Below are 8 crystals of four elements. For each one the table gives the effective hole mass and volume per atom, as calculated with PBEsol in Quantum ESPRESSO.

```
crystal,structure,hole mass (mₑ),volume per atom (Å³)
Al3InSbAs3,Cm,0.16,25.510
Al3Ga3As2P4,Cm,0.22,21.069
Cs2Pb2Br5Cl,Fmm2,0.22,38.168
BaCdAsF,P4/nmm,0.35,22.733
GaBiSeO6,P312,0.59,12.016
Ba3Nb2PbO9,P-3m1,0.59,15.731
Sc2AlInN4,I-4m2,0.64,10.919
NaGeNO,R3m,1.31,17.523
```

For volume per atom, the extremes are Cs2Pb2Br5Cl (38.168 Å³), with the largest value, and Sc2AlInN4 (10.919 Å³), with the smallest value. A larger volume per atom mostly comes with a smaller effective hole mass in this table, though not in every case. Exceptions exist. For NaGeNO, the volume per atom is 17.523 Å³ and the effective hole mass 1.31 mₑ, for GaBiSeO6 they are 12.016 Å³ and 0.59 mₑ, so the volume per atom of NaGeNO is larger while its effective hole mass is larger. Of the crystals listed, 3 contain oxygen. Their mean volume per atom is 15.090 Å³, while the others have a mean of 23.680 Å³.